### Point defects in crystals that contain oxygen: calculated outward shift of the neighbours and maximum gap near the Fermi level

Using the unnamed code at the r2SCAN level, we calculated the outward shift of the neighbours and maximum gap near the Fermi level of 17 point defects in crystals that contain oxygen. The results are tabulated below.

```
crystal	crystal structure	defect	mean outward shift of neighbours (Å)	max. gap near the Fermi level (eV)
Li3Al2GaO6	C2/m	Li vacancy (site 1 of 2), cell of 47 atoms	0.06	6.09
ZrHf3O8	I-42m	Zr-on-Hf antisite (site 2 of 2), cell of 48 atoms	0.01	4.97
ZrHfO4	P-4m2	Hf-on-Zr antisite, cell of 48 atoms	-0.01	4.88
Al2Ga2GeO8	C2/m	O vacancy (next to 1 Al and 2 Ga), cell of 38 atoms	-0.08	3.95
Y2O3	R-3c	O vacancy, cell of 29 atoms	0.05	3.05
LuScTa2O8	C2	Ta vacancy (site 1 of 2), cell of 23 atoms	0.18	2.76
ZnGeO3	R-3	Zn-on-Ge antisite, cell of 40 atoms	0.09	2.73
Ba3SrMo4O16	P1	O vacancy (site 2 of 16), cell of 23 atoms	0.07	2.72
MgCdSiSnO6	R3	Cd-on-Sn antisite, cell of 70 atoms	0.10	2.58
KLi4NbO5	P-1	O vacancy (site 4 of 5), cell of 43 atoms	0.01	2.30
Mg3Zn5O8	Cm	Mg-on-Zn antisite (site 1 of 4), cell of 32 atoms	-0.01	2.27
Y2TaNbO8	C2	Nb vacancy, cell of 47 atoms	0.01	2.27
ZrHf2TiO8	I-4	Ti vacancy, cell of 47 atoms	0.16	2.21
Ga2O3	C2/m	Ga vacancy (6-fold site), cell of 29 atoms	0.19	2.18
CaHf2PbO6	Imm2	O vacancy (site 1 of 3), cell of 39 atoms	0.12	2.03
GeSnO4	Cmmm	Ge-on-Sn antisite, cell of 24 atoms	-0.10	1.54
Ti3GeO8	C2/m	O vacancy (site 1 of 3), cell of 47 atoms	0.07	1.29
```

Sorting by outward shift of the neighbours does not bring the maximum gap near the Fermi level into any recognisable order. In terms of outward shift of the neighbours, the extremes are the Ga vacancy in Ga2O3 (0.19 Å) and the Ge-on-Sn antisite in GeSnO4 (-0.10 Å). The 4 crystals that contain germanium have a mean outward shift of the neighbours of -0.01 Å, compared with 0.07 Å for the rest.